**Minimum direct gap and ionisation energy for films with (11-20) faces that contain phosphorus**

For 12 films with (11-20) faces that contain phosphorus, the minimum direct gap and ionisation energy were calculated in VASP at the HSE06 level and are listed in the table. Structures come from an earlier relaxation with PBE.

```
crystal            crystal structure    film  minimum direct gap (eV)  ionisation energy (eV)
Al4AsP3(11-20)                   R3m   7.9 Å                    2.280                    6.12
Al5As2P3(11-20)                  R3m   7.9 Å                    2.221                    6.05
In3SbP2(11-20)                  P3m1   6.6 Å                    1.230                    5.40
Al4SbAsP2(11-20)                 R3m   4.1 Å                    2.645                    6.11
AlIn4As2P3(11-20)                R3m   6.3 Å                    1.422                    5.60
B2PN(11-20)                      R3m   8.7 Å                    1.942                    5.32
GaInP2(11-20)                   P3m1   8.1 Å                    2.434                    5.84
AlP(11-20)                  wurtzite  11.7 Å                    2.603                    6.26
AlInAsP(11-20)                   R3m   4.1 Å                    2.735                    6.02
Al5As4P(11-20)                   R3m   8.0 Å                    2.166                    5.90
K4BeAsP(11-20)                   R3m  11.3 Å                    1.095                    2.93
In2SbP(11-20)                   P3m1   8.9 Å                    1.556                    5.29
```

There is a general tendency for the ionisation energy to be higher in crystals where the minimum direct gap is larger. An exception appears with AlInAsP(11-20), whose minimum direct gap of 2.735 eV exceeds that of Al4AsP3(11-20) (2.280 eV). Its ionisation energy, 6.02 eV, is nevertheless lower than that of Al4AsP3(11-20), 6.12 eV. The 7 crystals that contain aluminium have a mean minimum direct gap of 2.296 eV, the others one of 1.651 eV.